The mean nearest-neighbour distance, electron affinity and ionisation energy of single layers

For a first look at single layers, the table shows the mean nearest-neighbour distance, electron affinity and ionisation energy of 18 of them, as calculated with PBEsol in Quantum ESPRESSO.

| crystal | mean nearest-neighbour distance (Å) | electron affinity (eV) | ionisation energy (eV) |
|---|---|---|---|
| PbI2 | 3.2132 | 3.83 | 6.31 |
| GeSb2Te4 | 2.9501 | 4.16 | 4.88 |
| CdGeI6 | 2.7765 | 5.65 | 6.06 |
| P2Te2Se | 2.6852 | 3.92 | 4.49 |
| HgBr2 | 2.6381 | 4.81 | 6.92 |
| Zr2TeSeS2 | 2.6075 | 5.16 | 5.37 |
| HfSn3S8 | 2.5580 | 5.89 | 6.76 |
| ZrSnS4 | 2.5459 | 6.30 | 6.52 |
| TiCdBr6 | 2.5366 | 5.54 | 6.99 |
| Zr3TiSe4S4 | 2.5194 | 5.44 | 5.59 |
| W2MoSe6 | 2.5191 | 3.62 | 5.23 |
| HgCl2 | 2.5090 | 5.13 | 7.59 |
| ZrPtSe2S2 | 2.4532 | 5.01 | 5.42 |
| CrIO | 2.1968 | 4.45 | 4.57 |
| SnO2 | 2.1006 | 5.62 | 8.40 |
| WO2 | 2.0318 | 4.91 | 6.34 |
| LiIO4 | 1.8273 | 5.92 | 8.49 |
| B3P2N | 1.5916 | 3.59 | 4.44 |

Crystals with a higher ionisation energy mostly have a larger electron affinity as well. Here is one case that does not fit: the ionisation energy is 6.92 eV for HgBr2 and 6.06 eV for CdGeI6, while the electron affinity is 4.81 eV for HgBr2 and 5.65 eV for CdGeI6, so HgBr2 has the smaller electron affinity of the two.